A table of band gap and effective hole mass for crystals that contain germanium

This table lists the band gap and effective hole mass of 11 crystals that contain germanium. All values were calculated with PBE+D3 in CP2K. All structures had already been relaxed with PBEsol. The calculations here used those structures.

| crystal | band gap (eV) | hole mass (mₑ) |
|---|---|---|
| GeC (R-3m) | 0.489 | 0.31 |
| Si4GeC5 (P3m1) | 1.458 | 0.57 |
| Zn4Si2GeSnN8 (P1) | 2.058 | 0.68 |
| SiGe3O8 (R-3) | 1.476 | 0.81 |
| Si3Ge3N8 (Pm) | 3.485 | 1.17 |
| In2Ge2O7 (C2/m) | 1.987 | 1.33 |
| SiGe2SnO8 (Pm) | 1.611 | 1.45 |
| Mg4Si3GeN8 (P1) | 3.783 | 1.51 |
| Mg2SiGeN4 (Pc) | 3.511 | 1.59 |
| Mg4SiGe3N8 (P1) | 3.221 | 1.69 |
| Na2GeO3 (Cmc2_1) | 3.126 | 3.32 |

There is a trend here. As the effective hole mass goes up, the band gap tends to go up too. Expect some exceptions. Here is a case that breaks the rule. Na2GeO3 has an effective hole mass of 3.32 mₑ, Mg4Si3GeN8 one of 1.51 mₑ. So the effective hole mass is larger for Na2GeO3. Its band gap is 3.126 eV, though, and that is smaller than 3.783 eV for Mg4Si3GeN8. For Na2GeO3 the effective hole mass is 3.32 mₑ. No crystal in the table goes above that. For GeC it is 0.31 mₑ, and none goes below.